Films that contain tin: surface energy and work function

The surface energy and work function of 10 films that contain tin are collected here. Each value is the result of a calculation with PBE in GPAW.

| crystal | crystal structure | film | surface energy (J/m²) | work function (eV) |
|---|---|---|---|---|
| SiGe2Sn3C6(010) | Cm | 5.1 Å | 1.619 | 4.812 |
| Ni3Sn(100) | Pmmn | 8.6 Å | 1.388 | 4.725 |
| CdPt2Sn(11-20) | P-6m2 | 4.1 Å | 0.922 | 4.516 |
| NiAuSn2(11-20) | P-3m1 | 8.4 Å | 0.872 | 4.502 |
| Ni3Sn4(001) | C2/m | 15.3 Å | 0.859 | 4.293 |
| Y2GaSn2As(010) | Amm2 | 4.4 Å | 0.647 | 3.310 |
| InPdSn(11-20) | P3m1 | 6.8 Å | 0.576 | 4.207 |
| CuAu5Sn6(10-10) | P-3m1 | 3.8 Å | 0.465 | 4.361 |
| SnTe(110) | rock salt | 11.3 Å | 0.314 | 4.399 |
| Sn3Bi2(0001) | P-3m1 | 7.0 Å | 0.183 | 3.764 |

As a rule here, the work function is larger in crystals whose surface energy is higher. Y2GaSn2As(010) and SnTe(110) go against this. Although Y2GaSn2As(010) has the higher surface energy of the two (0.647 J/m² and 0.314 J/m²), its work function of 3.310 eV is smaller than the 4.399 eV of SnTe(110). SiGe2Sn3C6(010) has the largest work function in the table, 4.812 eV. The smallest work function belongs to Y2GaSn2As(010), at 3.310 eV.